Listed below are basal-plane Drude plasma energy, minimum optical phonon frequency and product of resistivity and mean free path of 9 crystals of space group P3m1 that contain silicon. Every value was calculated with PBEsol using VASP 6.6.1.

| crystal | basal-plane Drude plasma energy (eV) | min. optical phonon at Γ (cm⁻¹) | resistivity × mean free path (×10⁻¹⁶ Ω m²) |
|---|---|---|---|
| WMoSiB | 4.71 | 171.11 | 9.2 |
| VMoSiC | 3.79 | 209.73 | 11.6 |
| HfNbSi | 4.81 | 143.20 | 12.3 |
| TaNbSi | 5.29 | 138.77 | 12.6 |
| TaVSi | 4.56 | 143.39 | 12.9 |
| TaSiC2 | 3.75 | 139.98 | 13.5 |
| HfMoSi | 4.58 | 127.85 | 13.6 |
| HfWSi | 3.76 | 110.82 | 18.6 |
| Si5C | 2.22 | 95.74 | 53.9 |

On the whole, the crystals with a higher minimum optical phonon frequency are those with a smaller product of resistivity and mean free path, with some exceptions. VMoSiC runs against this: its minimum optical phonon frequency is higher than that of WMoSiB (209.73 cm⁻¹ against 171.11 cm⁻¹), yet its product of resistivity and mean free path, 11.6 ×10⁻¹⁶ Ω m², is larger than the 9.2 ×10⁻¹⁶ Ω m² of WMoSiB. The 3 crystals that contain molybdenum have a mean minimum optical phonon frequency of 169.56 cm⁻¹, the others one of 128.65 cm⁻¹.